This page collects the density and formation energy of 13 crystals that contain indium, as calculated with PBEsol in VASP 6.6.1. The column for mean atomic mass is derived from the formula alone and is not a calculated result.

| crystal | density (g/cm³) | formation energy (eV/atom) | mean atomic mass (u) |
|---|---|---|---|
| InTlAs2 (P4/mmm) | 8.0 | 0.1051 | 117.3 |
| In2Ag2Au3Si3 (Pm) | 10.0 | 0.0840 | 112.1 |
| LiMn6In3Sb3 (P-6m2) | 8.0 | 0.0345 | 80.5 |
| In5AgAu6 (P3m1) | 12.9 | 0.0018 | 155.3 |
| Al3Ga4InSb8 (P1) | 5.1 | -0.0878 | 90.5 |
| In2SbAs (Pmn2_1) | 5.6 | -0.1208 | 106.6 |
| In2Ni3Sb2 (C2/m) | 8.7 | -0.2059 | 92.7 |
| Al3In3As2N4 (P3m1) | 5.2 | -0.2760 | 52.6 |
| In3Pt3Sn2 (Pm) | 11.8 | -0.3463 | 145.9 |
| Al2GaIn2N5 (I-4m2) | 5.6 | -0.6805 | 42.3 |
| Ca2InSb (Amm2) | 4.5 | -0.7074 | 79.2 |
| ScInN2 (P-6m2) | 5.6 | -0.8837 | 46.9 |
| InGaZnO4 (Imma) | 6.4 | -1.7123 | 44.8 |

A higher density tends to go with a higher mean atomic mass, although not in every case. This does not hold for InGaZnO4 and Al3Ga4InSb8. The density of InGaZnO4 is higher (6.4 g/cm³ against 5.1 g/cm³), but its mean atomic mass of 44.8 u is lower than the 90.5 u of Al3Ga4InSb8.

Al3Ga4InSb8 is less dense than InGaZnO4 despite its heavier atoms. This is because each atom occupies more space: 29.542 Å³ against 11.568 Å³. Al2GaIn2N5 and Ca2InSb go against the tendency as well. With 5.6 g/cm³, Al2GaIn2N5 has the higher density (the figure for Ca2InSb is 4.5 g/cm³), but at 42.3 u its mean atomic mass is lower than that of Ca2InSb, 79.2 u. Ca2InSb has heavier atoms than Al2GaIn2N5 but is less dense. The reason is the volume per atom, which is 29.289 Å³ for Ca2InSb and 12.492 Å³ for Al2GaIn2N5.